This table holds the band gap and mean nearest-neighbour distance that I calculated for 11 sheets that contain scandium. The calculations were done with PBE in CP2K.

```json
[
  {"crystal": "ScFeCl2O2", "band gap (eV)": 0.200, "mean nearest-neighbour distance (Å)": 2.1886},
  {"crystal": "ScInSb2Te6", "band gap (eV)": 0.159, "mean nearest-neighbour distance (Å)": 2.9411},
  {"crystal": "Sc2GeTe4", "band gap (eV)": 0.000, "mean nearest-neighbour distance (Å)": 2.8672},
  {"crystal": "ScInTe3", "band gap (eV)": 0.429, "mean nearest-neighbour distance (Å)": 2.8384},
  {"crystal": "ScAlO3", "band gap (eV)": 2.244, "mean nearest-neighbour distance (Å)": 1.9150},
  {"crystal": "Sc4SiCl4O", "band gap (eV)": 0.000, "mean nearest-neighbour distance (Å)": 2.5011},
  {"crystal": "ScSb3Te6", "band gap (eV)": 0.759, "mean nearest-neighbour distance (Å)": 2.9659},
  {"crystal": "ScSbTe3", "band gap (eV)": 1.052, "mean nearest-neighbour distance (Å)": 2.9602},
  {"crystal": "Sc2GeTe3Se", "band gap (eV)": 0.000, "mean nearest-neighbour distance (Å)": 2.8164},
  {"crystal": "ScSnSbSe4", "band gap (eV)": 0.898, "mean nearest-neighbour distance (Å)": 2.8238},
  {"crystal": "Sc3Sb3Te6Se2S", "band gap (eV)": 0.877, "mean nearest-neighbour distance (Å)": 2.8639}
]
```

A pair with similar mean nearest-neighbour distance but distinct band gap is Sc2GeTe3Se (2.8164 Å, 0.000 eV) and ScSnSbSe4 (2.8238 Å, 0.898 eV). In this table, knowing the mean nearest-neighbour distance of a crystal tells me little about its band gap.